# Crystals of space group P6_3/m, volume per atom, band gap and density

For 14 crystals of space group P6_3/m I ran r2SCAN calculations in VASP 6.6.1 to get the volume per atom, band gap and density. The values are in the table. The mean atomic mass is not a result of the calculations. It follows from the formula.

```
crystal,mean atomic mass (u),volume per atom (Å³),band gap (eV),density (g/cm³)
Ta3Te4,150.46,26.207,0.00,9.5
InMo3Te3,112.21,26.255,0.00,7.1
V3Te4,94.75,23.492,0.00,6.7
Sn3N4,58.88,16.689,0.54,5.9
LaI3,129.90,41.084,2.62,5.3
BiCl3,78.83,26.388,3.45,5.0
LaBr3,94.66,31.783,3.62,4.9
SiSb2O7,38.36,14.527,2.56,4.4
Fe2Se3O9,35.19,14.188,1.27,4.1
Sn3P4,68.58,29.500,0.00,3.9
SiAs2O7,28.99,12.880,4.06,3.7
BBr3,62.63,29.372,0.25,3.5
SiP2O7,20.20,11.565,7.02,2.9
BCl3,29.29,24.279,1.53,2.0
```

- On the whole the mean atomic mass goes up with the volume per atom, with some exceptions.
- One exception is LaBr3: its volume per atom is larger than that of Ta3Te4 (31.783 Å³ against 26.207 Å³), yet its mean atomic mass is lower (94.66 u against 150.46 u).
- Similar volume per atom, different mean atomic mass: Ta3Te4 has 26.207 Å³ and 150.46 u, BiCl3 has 26.388 Å³ and 78.83 u.